# Calculated electron affinity, ionisation energy and minimum direct gap of films that contain phosphorus

This table gives electron affinity, ionisation energy and minimum direct gap for 13 films that contain phosphorus, all values calculated with LDA in CP2K 2026.2. Structures had previously been relaxed with PBE.

| crystal | crystal structure | film | electron affinity (eV) | ionisation energy (eV) | minimum direct gap (eV) |
|---|---|---|---|---|---|
| BP(10-10) | wurtzite | 5.5 Å | 4.8 | 5.763 | 1.730 |
| Al2AsP(100) | P-4m2 | 13.9 Å | 4.7 | 5.527 | 1.220 |
| Ga5As3P2(11-20) | R3m | 8.0 Å | 4.1 | 5.202 | 1.316 |
| Al2SbP(11-20) | R3m | 8.3 Å | 4.4 | 5.281 | 1.221 |
| AlIn2AsP2(11-20) | P3m1 | 8.3 Å | 4.1 | 5.443 | 1.306 |
| Al5SbAs3P(11-20) | R3m | 8.2 Å | 4.3 | 5.275 | 1.265 |
| Al3SbAsP(11-20) | P3m1 | 8.2 Å | 4.3 | 5.274 | 1.162 |
| Al3In3Sb2AsP3(10-10) | P31m | 6.3 Å | 4.8 | 5.292 | 0.889 |
| Al3InP4(11-20) | P3m1 | 9.9 Å | 4.1 | 5.696 | 1.661 |
| Al4GaAsP4(010) | Cm | 3.9 Å | 3.9 | 6.013 | 2.184 |
| Al3Ga2As2P3(100) | Imm2 | 7.9 Å | 4.3 | 5.550 | 1.271 |
| Ga6As5P(010) | Cm | 18.2 Å | 4.3 | 4.963 | 0.657 |
| In2PN(110) | – | 8 Å, N at the surface | 5.0 | 5.194 | 0.188 |

Crystals with a higher ionisation energy generally have a larger minimum direct gap. Al2AsP(100) departs from this: its ionisation energy is higher than that of Ga5As3P2(11-20) (5.527 eV against 5.202 eV), yet its minimum direct gap is smaller (1.220 eV against 1.316 eV). In2PN(110) has the smallest minimum direct gap (0.188 eV), and Al4GaAsP4(010) the largest (2.184 eV).